**Computed elastic constant C11 and Debye temperature of crystals of space group R-3m**

For 14 crystals of space group R-3m, the elastic constant C11 and Debye temperature given below were calculated with LDA using GPAW.

```
crystal  C11 (GPa)  elastic Debye temperature (K)
ScAlN2      504.83                            975
ScGaN2      478.68                            731
ScInN2      412.97                            610
KYO2        220.58                            492
GaCuO2      276.42                            484
CuScO2      234.50                            461
NaYF4       154.18                            432
AlAuO2      342.39                            429
Si3Sn       149.00                            415
NaYS2       120.51                            379
RbYS2        97.67                            320
NaTlF4      123.61                            296
RbScSe2      86.89                            281
CsBiS2       76.69                            221
```

In most pairs of crystals, the one whose elastic constant C11 is higher also has the higher Debye temperature. Take AlAuO2 and KYO2. The elastic constant C11 of AlAuO2 is higher, 342.39 GPa against 220.58 GPa, but its Debye temperature, 429 K, is lower than that of KYO2, 492 K. Among the crystals listed, ScAlN2 has the highest Debye temperature, at 975 K, and CsBiS2 the lowest Debye temperature, at 221 K. The mean Debye temperature is 772 K for the 3 crystals that contain nitrogen and 383 K for all other crystals in the table.